# Comparing crystals of two elements by density, mean nearest-neighbour distance and formation energy

Below are 15 crystals of two elements with their density, mean nearest-neighbour distance and formation energy, as calculated in UPET 0.3.1 with PET-MAD-S 1.6. Unlike the other columns, the mean atomic mass needs no calculation beyond the formula.

| crystal | density (g/cm³) | mean nearest-neighbour distance (Å) | mean atomic mass (u) | formation energy (eV/atom) |
|---|---|---|---|---|
| BaGe (Cmcm) | 5.27 | 3.056 | 105.0 | -0.74 |
| AgSi4 (Fmmm) | 4.09 | 2.413 | 44.0 | 0.38 |
| CaSi2 (CdI2 type) | 2.50 | 2.603 | 32.1 | -0.41 |
| Nb5Te4 (I4/m) | 8.05 | 2.841 | 108.3 | -0.45 |
| WSn2 (P6_222) | 12.14 | 2.892 | 140.4 | 0.56 |
| Pd4S (P-42_1c) | 10.14 | 2.353 | 91.5 | -0.24 |
| SrMg2 (P6_3/mmc) | 2.34 | 3.407 | 45.4 | -0.13 |
| Zr5Sn4 (P6_3/mcm) | 7.70 | 2.923 | 103.4 | -0.66 |
| Ag3Pd (Cu3Au type) | 10.67 | 2.871 | 107.5 | -0.06 |
| NbRu2 (cubic Laves) | 10.63 | 2.681 | 98.3 | -0.06 |
| SiGe7 (P-43m) | 4.94 | 2.430 | 67.1 | 0.00 |
| LiZn (Cmmm) | 4.22 | 2.596 | 36.2 | -0.21 |
| YS (rock salt) | 4.74 | 2.767 | 60.5 | -2.31 |
| AlW3 (Immm) | 15.35 | 2.674 | 144.6 | 0.03 |
| Ag3Sn4 (Amm2) | 8.33 | 2.966 | 114.1 | 0.14 |

On the whole, the density and the mean atomic mass go up together: a higher density tends to come with a higher mean atomic mass. The trend breaks for Pd4S and BaGe. Pd4S has a density of 10.14 g/cm³ and BaGe one of 5.27 g/cm³, yet the mean atomic mass is 91.5 u for Pd4S and 105.0 u for BaGe, so lower for Pd4S. Why is BaGe less dense than Pd4S when its atoms are heavier? They take up more room, at 33.1 Å³ per atom against 15.0 Å³, and that more than offsets the extra mass. We see this again for NbRu2 compared with Nb5Te4: the density is 10.63 g/cm³ for NbRu2 and 8.05 g/cm³ for Nb5Te4, so NbRu2 has the higher density, but the mean atomic mass of NbRu2 is lower at 98.3 u versus 108.3 u. Although the atoms in Nb5Te4 are heavier than those in NbRu2, Nb5Te4 is less dense because each atom takes up more space: 22.3 Å³ compared with 15.4 Å³. Looking at the 3 crystals that contain silicon, their density averages 3.84 g/cm³. The other crystals average 8.30 g/cm³.